We calculated the band gap, density and volume per atom of 10 crystals that contain oxygen with r2SCAN. The runs were done in GPAW. The table below collects the results. The mean atomic mass is not a computed result. It follows directly from the chemical formula.

```
crystal              band gap (eV)  mean atomic mass (u)  density (g/cm³)  volume per atom (Å³)
CaZnC2O6 (R-3)                 4.8                    23              3.5                  10.7
ZrSi2GeO8 (C2/m)               3.7                    29              5.1                   9.4
MgZn2O3 (I4/mmm)               2.3                    34              5.9                   9.6
KLaTi2O6 (P4/mmm)              2.3                    37              5.1                  12.0
LaCrTeO6 (P-31c)               2.5                    46              5.7                  13.4
SrRuO3 (P6_3/mmc)              0.0                    47              6.4                  12.3
BaCaHf2O6 (Amm2)               4.3                    63              7.4                  14.1
NbInPb2O6 (P4/mmm)             1.3                    72              8.6                  13.8
BaSr2Pb3O9 (P4/mmm)            0.0                    72              7.8                  15.3
Ba2TaBiO6 (P4/mmm)             0.0                    76              7.9                  15.9
```

Crystals with a higher mean atomic mass tend to have a smaller band gap. The trend is not strict. An exception appears for BaCaHf2O6 and MgZn2O3. Their mean atomic masses are 63 u and 34 u, so the mean atomic mass of BaCaHf2O6 is higher. Their band gaps are 4.3 eV and 2.3 eV, so the band gap of BaCaHf2O6 is larger.